### Change in volume per atom, substitution energy, maximum gap near the Fermi level and distance to the site's neighbours for beryllium-doped crystals

Each of the 14 beryllium-doped crystals below appears with its change in volume per atom, substitution energy, maximum gap near the Fermi level and distance to the site's neighbours, computed with r2SCAN in VASP 6.6.1.

```
crystal	crystal structure	defect	change in volume (%)	substitution energy (eV)	max. gap near the Fermi level (eV)	mean distance to neighbours (Å)
LiTaO3	R3c	Be-doped, cell of 40 atoms	-1.119	1.7	4.0	2.231
ZnS	P6_3mc	Be-doped, cell of 36 atoms	-1.534	-0.3	2.9	2.156
CuBS2	I-42d	Be-doped, cell of 32 atoms	1.740	-1.2	2.0	2.077
Al3As2P	I-4m2	Be-doped, cell of 30 atoms	-1.652	1.6	1.7	2.284
CdS	zinc blende	Be-doped, cell of 32 atoms	-3.481	-0.4	1.7	2.170
In2O3	R-3c	Be-doped, cell of 30 atoms	-1.728	1.7	1.6	2.326
Al7As5P2	R3m	Be-doped, cell of 42 atoms	-1.127	1.8	1.6	2.284
ZnO	wurtzite	Be-doped, cell of 36 atoms	-2.808	-2.1	1.4	1.704
GaAlAs2	P3m1	Be-doped, cell of 48 atoms	-1.225	1.3	1.4	2.303
MgGeAs2	I-42d	Be-doped, cell of 40 atoms	-1.996	1.0	1.2	2.344
B3AsP2	Pmm2	Be-doped, cell of 24 atoms	1.988	1.1	1.1	2.083
BSb	zinc blende	Be-doped, cell of 32 atoms	1.142	-0.2	0.8	2.343
Mg2Cd4TeSe5	P3m1	Be-doped, cell of 48 atoms	-1.528	1.8	0.8	2.407
SnS2	I4_1/amd	Be-doped, cell of 24 atoms	-0.127	1.8	0.6	2.426
```

On the whole, the substitution energy follows the distance to the site's neighbours, with a larger distance to the site's neighbours usually accompanied by a higher substitution energy. One case against the tendency: Be-doped BSb, with a larger distance to the site's neighbours than Be-doped LiTaO3 (2.343 Å against 2.231 Å), has a substitution energy of −0.2 eV, which is lower than the 1.7 eV of Be-doped LiTaO3. A mean substitution energy of 1.6 eV holds for the 3 crystals that contain aluminium, against 0.4 eV for all others.